The table below lists the formation energy, Debye temperature and elastic constant C11 of 8 crystals of space group P3m1, all of which were calculated with PBEsol in Quantum ESPRESSO.

```
crystal   formation energy (eV/atom)  elastic Debye temperature (K)  C11 (GPa)
ScAlInN3                      −1.009                            700        408
GaB2P3                        −0.198                            657        224
BaGaSnH                       −0.570                            271        109
MgCdS2                        −1.025                            257         85
SiGe2Sn3                       0.123                            250         89
CsRbTiF6                      −3.295                            208         46
MgCdSe2                       −0.882                            200         70
MgCdTe2                       −0.591                            165         56
```

At 408 GPa, the elastic constant C11 of ScAlInN3 is the highest in the table, whereas CsRbTiF6 has the lowest elastic constant C11, with 46 GPa. In most cases, the crystals with a higher Debye temperature are also the ones whose elastic constant C11 is higher, so the two properties tend to rise together. MgCdS2 does not follow this trend, however: its Debye temperature is higher than that of SiGe2Sn3 (257 K against 250 K), yet its elastic constant C11, 85 GPa, is lower than the 89 GPa of SiGe2Sn3. For the series MgCdS2 85 GPa, MgCdSe2 70 GPa, MgCdTe2 56 GPa, in which a single element moves down its group of the periodic table, each step brings a decrease in elastic constant C11.